**Crystals of three elements and their computed density and density of states near the Fermi level**

The table below lists density and density of states near the Fermi level for 8 crystals of three elements, all calculated with PBEsol in Quantum ESPRESSO.

| crystal | structure | density (g/cm³) | DOS within 0.2 eV of the Fermi level (states/eV per atom) |
|---|---|---|---|
| Ti2NbN3 | Immm | 6.574 | 0.4 |
| Ta4Nb2N3 | C2/m | 13.387 | 0.4 |
| HfWN2 | P4/mmm | 15.228 | 0.5 |
| HfNbN2 | C2/m | 11.292 | 0.2 |
| BaLi4La | F-43m | 2.939 | 1.1 |
| ZnCoO2 | P-6m2 | 5.862 | 0.5 |
| NbVO4 | I-4m2 | 4.813 | 0.6 |
| TiVS2 | Pmc2_1 | 4.885 | 0.6 |

For the density, the extremes are HfWN2 (15.228 g/cm³) and BaLi4La (2.939 g/cm³). The density and the density of states near the Fermi level tend to move in opposite directions: where the density is higher, the density of states near the Fermi level is mostly lower. The tendency does not hold for HfWN2 compared with Ti2NbN3. Although the density of HfWN2 is higher, at 15.228 g/cm³ against 6.574 g/cm³, its density of states near the Fermi level of 0.5 states/eV per atom is higher than the 0.4 states/eV per atom of Ti2NbN3. If we split the table, the 4 crystals that contain nitrogen average 11.620 g/cm³ in density, the remaining ones 4.625 g/cm³.